# Electron affinity and minimum direct gap across films that contain sulfur

The table lists the electron affinity and minimum direct gap of 6 films that contain sulfur, calculated with PBEsol in SIESTA. All structures were relaxed with LDA before these calculations.

| crystal | crystal structure | film | electron affinity (eV) | minimum direct gap (eV) |
|---|---|---|---|---|
| MgS(10-10) | P6_3mc | 6.9 Å | 2.920 | 3.3 |
| MgZn2S3(010) | Cc | 17.2 Å | 3.011 | 2.9 |
| Pb2SeS(010) | C2/m | 4.2 Å | 3.051 | 1.7 |
| Zn3SeS2(100) | Imm2 | 7.6 Å | 3.194 | 2.8 |
| ZrSnS4(110) | Imma | 10.2 Å | 4.876 | 1.1 |
| Au4S3O3(100) | C2 | 12.9 Å | 5.578 | 0.3 |

- MgS(10-10) has the largest minimum direct gap in the table, 3.3 eV, and Au4S3O3(100) the smallest, 0.3 eV.
- Crystals with a larger minimum direct gap mostly have a smaller electron affinity.
- Zn3SeS2(100) and Pb2SeS(010) go against this tendency: Zn3SeS2(100) has the larger minimum direct gap (2.8 eV against 1.7 eV), yet its electron affinity is larger (3.194 eV against 3.051 eV).